For each of 14 crystals with the half-Heusler structure, the table gives the elastic constant C44, lattice parameter a and bulk modulus as calculated with PBE in GPAW.

| crystal | C44 (GPa) | a (Å) | bulk modulus (GPa) |
|---|---|---|---|
| NbNiSi | 76.0 | 5.67 | 177.5 |
| NaLiSe | 9.2 | 6.49 | 28.4 |
| GaCuSi | 16.7 | 5.84 | 85.5 |
| ScPdSb | 55.2 | 6.37 | 99.7 |
| TaNiSi | 74.9 | 5.67 | 187.4 |
| ZrPtSn | 70.7 | 6.40 | 134.5 |
| TiPtSi | 89.4 | 5.90 | 165.0 |
| VRuSb | 45.6 | 6.04 | 162.6 |
| IrMoSi | 81.9 | 5.85 | 216.8 |
| ScPtSb | 61.7 | 6.39 | 112.4 |
| YPdBi | 39.2 | 6.72 | 78.6 |
| NbRuSb | 65.7 | 6.18 | 169.5 |
| RuMoSi | 94.7 | 5.80 | 209.8 |
| TaFeSb | 77.5 | 5.95 | 175.8 |

Crystals with a higher bulk modulus mostly have a higher elastic constant C44 as well. Against this trend, TaNiSi has an elastic constant C44 of 74.9 GPa, which is lower than the 89.4 GPa of TiPtSi, although its bulk modulus of 187.4 GPa is higher than the 165.0 GPa of TiPtSi. VRuSb and ScPtSb likewise do not follow the tendency. With 162.6 GPa against 112.4 GPa, VRuSb has the higher bulk modulus, while its elastic constant C44, 45.6 GPa, is lower than the 61.7 GPa of ScPtSb.